The density, maximum zone-centre phonon frequency without LO shift and minimum optical phonon frequency of 8 crystals that contain lead were computed at the PET-OMat-S level with UPET 0.3.1. The table below gives the results. The mean atomic masses were derived from the formulas alone.

| crystal | structure | mean atomic mass (u) | density (g/cm³) | max. phonon at Γ, no LO shift (cm⁻¹) | min. optical phonon at Γ (cm⁻¹) |
|---|---|---|---|---|---|
| Ge2Sn3Pb | P3m1 | 118 | 5.83 | 194.72 | 22.25 |
| Sn2Pb3S7 | I4/mmm | 90 | 5.92 | 337.25 | -108.97 |
| Ge2SnPb | Cm | 118 | 6.17 | 205.50 | 23.74 |
| SiSn6Pb5 | P1 | 148 | 6.50 | 270.78 | 15.34 |
| GePb4C3 | P-4m2 | 117 | 8.68 | 467.89 | 39.77 |
| Ag2Pb | antifluorite | 141 | 9.17 | 111.01 | 74.07 |
| PtSnPb4C4 | P3m1 | 119 | 9.79 | 527.49 | 24.65 |
| MnNiRhPb | F-43m | 106 | 11.23 | 176.84 | 104.98 |

Across the table, the density ranged from 5.83 g/cm³ for Ge2Sn3Pb to 11.23 g/cm³ for MnNiRhPb. Where the density was higher, the minimum optical phonon frequency was usually higher too. Sn2Pb3S7 and Ge2Sn3Pb went against this tendency. Sn2Pb3S7 had the higher density (5.92 g/cm³ against 5.83 g/cm³), yet its minimum optical phonon frequency (-108.97 cm⁻¹) was lower than that of Ge2Sn3Pb (22.25 cm⁻¹). For Ge2Sn3Pb the density was 5.83 g/cm³ and the minimum optical phonon frequency 22.25 cm⁻¹. For Sn2Pb3S7 the density was close, at 5.92 g/cm³, but the minimum optical phonon frequency was -108.97 cm⁻¹. Negative entries in the phonon table stood for imaginary frequencies, which indicated that the structure was not stable in this form.